Volume per atom, elastic constant C33 and Debye temperature of crystals of four elements

I used UPET with PET-MAD-S 1.6 to calculate the volume per atom, elastic constant C33 and Debye temperature of 6 crystals of four elements, and the table lists the results.

| crystal | structure | volume per atom (Å³) | C33 (GPa) | elastic Debye temperature (K) |
|---|---|---|---|---|
| Mg6TeSe3S2 | P3m1 | 26.19 | 74.41 | 270.2 |
| Ca3BBr3N2 | R32 | 24.87 | 31.98 | 233.2 |
| HfWSiC | R3m | 14.03 | 391.16 | 379.6 |
| Zr2Hf2C3N | R-3m | 12.64 | 402.41 | 566.8 |
| Ta2NbV3N6 | P-6 | 10.51 | 684.38 | 692.7 |
| HfTi2CN2 | P3m1 | 10.51 | 423.06 | 677.0 |

Crystals with a larger volume per atom mostly have a lower elastic constant C33. The tendency does not hold for Mg6TeSe3S2 and Ca3BBr3N2. The volume per atom is 26.19 Å³ for Mg6TeSe3S2 and 24.87 Å³ for Ca3BBr3N2, so it is larger for Mg6TeSe3S2, whereas the elastic constant C33 of Mg6TeSe3S2 (74.41 GPa) is higher than that of Ca3BBr3N2 (31.98 GPa). Crystals that contain carbon, of which there are 3, average 12.39 Å³ in volume per atom, while the others average 20.52 Å³.